# Calculated surface energy, mean nearest-neighbour distance and work function of films with (110) faces

For each of 7 films with (110) faces, the table gives the surface energy, mean nearest-neighbour distance and work function as calculated with PBEsol in Quantum ESPRESSO 7.5.

```
crystal        crystal structure    film  surface energy (J/m²)  mean nearest-neighbour distance (Å)  work function (eV)
PdPt3Mo2(110)               Pmm2   4.5 Å                  2.162                               2.5780               5.189
Cs2WCl6(110)               Fm-3m  10.7 Å                  0.113                               2.6177               4.221
W(110)                       bcc   8.9 Å                  3.593                               2.6733               4.895
MoSiGe(110)                 I4mm   4.6 Å                  2.111                               2.5114               4.312
SnP(110)                    I4mm  10.8 Å                  0.605                               2.6229               4.256
Zr2ZnPd(110)              P4/mmm   7.1 Å                  1.795                               2.7928               4.088
TiOs(110)              CsCl type   6.5 Å                  3.236                               2.6068               4.810
```

The table shows a broad positive relation between surface energy and work function: a higher surface energy usually accompanies a larger work function. Counter to this, W(110) combines a higher surface energy than PdPt3Mo2(110) (3.593 J/m² against 2.162 J/m²) with a smaller work function (4.895 eV against 5.189 eV). No crystal in the table exceeds PdPt3Mo2(110) in work function (5.189 eV), and none falls below Zr2ZnPd(110) (4.088 eV).